Below: ionisation energy, electron affinity and minimum direct gap for 11 films that contain oxygen, as calculated with WC in SIESTA. Structures used here came from an earlier relaxation with PBE.

| crystal | crystal structure | film | ionisation energy (eV) | electron affinity (eV) | minimum direct gap (eV) |
|---|---|---|---|---|---|
| ZnAlInO4(11-20) | R3m | 4.9 Å | 5.67 | 4.42 | 1.304 |
| LaYO3(11-20) | P3m1 | 7.6 Å | 4.03 | 0.66 | 3.622 |
| ZnSnO3(0001) | R-3 | 9.5 Å | 6.77 | 4.83 | 1.958 |
| Mg2ZnCdO4(010) | Cm | 5.1 Å | 5.30 | 3.56 | 1.735 |
| TiO2(001) | Pnma | 4.5 Å | 6.02 | 3.99 | 2.034 |
| HfO2(100) | P4_2/nmc | 5.4 Å | 4.64 | 2.02 | 2.620 |
| ZrO2(100) | P4_2/nmc | 3.6 Å | 6.23 | 2.67 | 3.670 |
| ZrHfO4(100) | P2_1 | 15.3 Å | 7.10 | 3.70 | 3.393 |
| LaAlO3(100) | I4/mcm | 8.1 Å | 6.07 | 2.32 | 3.803 |
| LaClO(100) | P4/nmm | 6.2 Å | 5.35 | 1.45 | 4.037 |
| SiGeO4(100) | Cmmm | 15.3 Å | 7.96 | 5.63 | 2.327 |

Crystals with a larger minimum direct gap mostly had a smaller electron affinity. One case ran the other way: SiGeO4(100), with the larger minimum direct gap (2.327 eV against 1.735 eV for Mg2ZnCdO4(010)), had an electron affinity of 5.63 eV, larger than the 3.56 eV of Mg2ZnCdO4(010). ZrO2(100) and HfO2(100) also went against the trend. ZrO2(100) had the larger minimum direct gap of the two (3.670 eV against 2.620 eV), but its electron affinity was larger, at 2.67 eV against 2.02 eV for HfO2(100). At the top of the range for minimum direct gap stood LaClO(100) with 4.037 eV, and at the bottom stood ZnAlInO4(11-20) with 1.304 eV. The mean minimum direct gap was 1.666 eV among the 3 crystals that contain zinc and 3.188 eV among the rest. Although the minimum direct gap was almost equal for LaYO3(11-20) and ZrO2(100) (3.622 eV, 3.670 eV), the electron affinity was 0.66 eV for LaYO3(11-20) and 2.67 eV for ZrO2(100).